The following table holds results for 7 crystals of space group Pmmm, namely their mean nearest-neighbour distance and density of states near the Fermi level. These were computed with LDA in VASP 6.6.1.

```
crystal   mean nearest-neighbour distance (Å)  DOS within 0.2 eV of the Fermi level (states/eV per atom)
TaCoNiRu                                2.586                                                        1.0
ZrTa3C4                                 2.218                                                        0.3
TiTa3C4                                 2.181                                                        0.3
HfTa3C4                                 2.216                                                        0.3
Zn3SeC                                  2.119                                                        0.2
TaVSi2                                  2.521                                                        0.6
Cu2SeBr2                                2.318                                                        0.7
```

The largest mean nearest-neighbour distance in the table belongs to TaCoNiRu (2.586 Å), and the smallest to Zn3SeC (2.119 Å). Across most of the table, the crystals with a higher density of states near the Fermi level are also the ones with a larger mean nearest-neighbour distance. One exception is Cu2SeBr2 compared with TaVSi2: its density of states near the Fermi level is higher, 0.7 states/eV per atom against 0.6 states/eV per atom, but its mean nearest-neighbour distance of 2.318 Å is smaller than the 2.521 Å of TaVSi2.